Band gap, density and mean nearest-neighbour distance of crystals that contain boron

The table lists the band gap, density and mean nearest-neighbour distance of 10 crystals that contain boron, calculated with PBE in VASP.

| crystal | structure | band gap (eV) | density (g/cm³) | mean nearest-neighbour distance (Å) |
|---|---|---|---|---|
| BaMgBO3F | P-6 | 4.18 | 4.1 | 1.7761 |
| Al7BN8 | P3m1 | 3.92 | 3.2 | 1.8348 |
| Sc2PbB2S7 | R32 | 2.21 | 2.5 | 2.0458 |
| ScAl2GaB2N6 | Cm | 2.11 | 3.6 | 1.7224 |
| Al2InBN4 | Pmm2 | 0.86 | 4.5 | 1.7704 |
| YInBN3 | I4mm | 0.22 | 5.3 | 1.6771 |
| LuYIr6BC3 | P-6m2 | 0.00 | 15.3 | 2.3457 |
| TaWB4 | P-6m2 | 0.00 | 11.8 | 1.9502 |
| Fe2Co21B6 | Fm-3m | 0.00 | 8.3 | 2.1084 |
| Ir2B3 | C2/m | 0.00 | 13.6 | 2.0163 |

The data show a tendency for the density to be lower in crystals whose band gap is larger. Comparing BaMgBO3F with Sc2PbB2S7 gives a counterexample. The band gap of BaMgBO3F (4.18 eV) exceeds that of Sc2PbB2S7 (2.21 eV), while the density of BaMgBO3F (4.1 g/cm³) is higher than that of Sc2PbB2S7 (2.5 g/cm³).